Calculations with HSE06, carried out in VASP 6.6.1, gave the band gaps of 9 crystals of space group I-42m that contain sulfur shown in the table. The geometries used here were taken from earlier relaxations with r2SCAN. The mean atomic mass column was determined from the composition alone and did not depend on the calculations.

```
crystal    band gap (eV)  mean atomic mass (u)
Na3AsS4             3.47                  34.0
Cu2AgSbS4           0.74                  60.6
Cu2ZnSnS4           1.20                  54.9
KMg2InS4            3.40                  41.3
K3AsS4              3.39                  40.1
Zn2GaCuS4           2.65                  49.0
Au3AsS4             0.00                  99.3
GaCd2AgS4           2.13                  66.3
GaTlCu2S4           0.62                  66.2
```

Among these crystals, the band gap reached its maximum of 3.47 eV for Na3AsS4 and its minimum of 0.00 eV for Au3AsS4. When the crystals were compared pairwise, the one with the higher mean atomic mass usually had the smaller band gap. The trend was broken by GaCd2AgS4 and Cu2AgSbS4: although the mean atomic mass was higher for GaCd2AgS4 (66.3 u) than for Cu2AgSbS4 (60.6 u), the band gap of GaCd2AgS4 was larger, at 2.13 eV against 0.74 eV. For GaCd2AgS4 and GaTlCu2S4, the mean atomic mass was almost equal, 66.3 u versus 66.2 u, while the band gap was 2.13 eV for GaCd2AgS4 and 0.62 eV for GaTlCu2S4.